Crystals of two elements: minimum direct gap, density and mean nearest-neighbour distance

For 11 crystals of two elements, the minimum direct gap, density and mean nearest-neighbour distance were computed at the PBEsol level with VASP. The results are collected in the table.

```
crystal           minimum direct gap (eV)  density (g/cm³)  mean nearest-neighbour distance (Å)
HfO2 (rutile)                        3.89              9.4                                2.076
YbTe (rock salt)                     2.24              8.3                                3.114
Ge5Sn (P2_1)                         0.22              6.1                                2.510
SnSe2 (Fd-3m)                        0.36              5.8                                2.715
LuF3 (ReO3 type)                     6.10              5.0                                2.133
MnF2 (rutile)                        2.13              4.0                                2.080
In5Cl9 (R-3c)                        2.62              3.9                                2.651
YBr3 (ReO3 type)                     3.54              3.3                                2.755
CsBr (P6_3/mmc)                      4.16              3.1                                3.526
Si6Ge (R3m)                          1.25              2.8                                2.357
Si7Ge (Pmm2)                         0.54              2.7                                2.357
```

For these crystals, the mean nearest-neighbour distance cannot be judged from the density, as no clear trend is seen. The mean nearest-neighbour distance ranges from 2.076 Å for HfO2 to 3.526 Å for CsBr.